# Table of minimum direct gaps for crystals that contain oxygen

Here 11 crystals that contain oxygen are listed with minimum direct gaps. These values were calculated in SIESTA 5.4.2 with optB88-vdW. The crystal structures had been relaxed beforehand with PBEsol. Mean atomic masses come from the chemical formula alone.

\begin{tabular}{lrrr}
\hline
crystal & structure & mean atomic mass (u) & minimum direct gap (eV) \\
\hline
ZrHfO4 & P2\_1 & 55.6 & 3.8 \\
K3NbO8 & I-42m & 28.2 & 2.9 \\
LaInO3 & cubic perovskite & 60.3 & 2.4 \\
Mn3O4 & Fdd2 & 32.7 & 0.7 \\
LiLa2TaO6 & P2\_1/c & 56.2 & 4.0 \\
Y2Ti2O7 & Fd-3m & 35.0 & 2.9 \\
CaLi2SiO4 & P3\_121 & 18.3 & 5.2 \\
NaLiTa2O6 & R32 & 48.8 & 3.0 \\
SrCaZr2O6 & P4/mmm & 40.6 & 3.6 \\
KLiTa2O6 & R3 & 50.4 & 2.8 \\
WPbO4 & I4\_1/a & 75.8 & 3.2 \\
\hline
\end{tabular}

The minimum direct gap is largest for CaLi2SiO4 (5.2 eV). It is smallest for Mn3O4 (0.7 eV). In this table the mean atomic mass and the minimum direct gap show no clear relation. The mean minimum direct gap is 3.8 eV for crystals that contain lithium. There are 4 of them. The remaining crystals average 2.8 eV.